The table below lists the transverse speed of sound, elastic constant C13 and lattice parameter a of 6 crystals of the CdI2 type, all calculated with SevenNet-0 in SevenNet 0.13.0.

| crystal | transverse speed of sound (km/s) | C13 (GPa) | a (Å) |
|---|---|---|---|
| Ag2F | 1.497 | 80.2 | 3.053 |
| Co2Ni | 2.772 | 99.4 | 2.485 |
| Nb2C | 2.807 | 159.9 | 3.159 |
| Al2Co | 2.543 | 142.5 | 2.832 |
| CoAg2 | 1.685 | 61.4 | 2.777 |
| Co2Rh | 2.587 | 141.7 | 2.604 |

In general, the elastic constant C13 and the transverse speed of sound go up together, although not in every case. Al2Co and Co2Ni depart from this pattern. The elastic constant C13 is higher for Al2Co (142.5 GPa) than for Co2Ni (99.4 GPa), yet the transverse speed of sound of Al2Co, at 2.543 km/s, is lower than the 2.772 km/s found for Co2Ni. The elastic constant C13 ranges from 61.4 GPa for CoAg2 up to 159.9 GPa for Nb2C.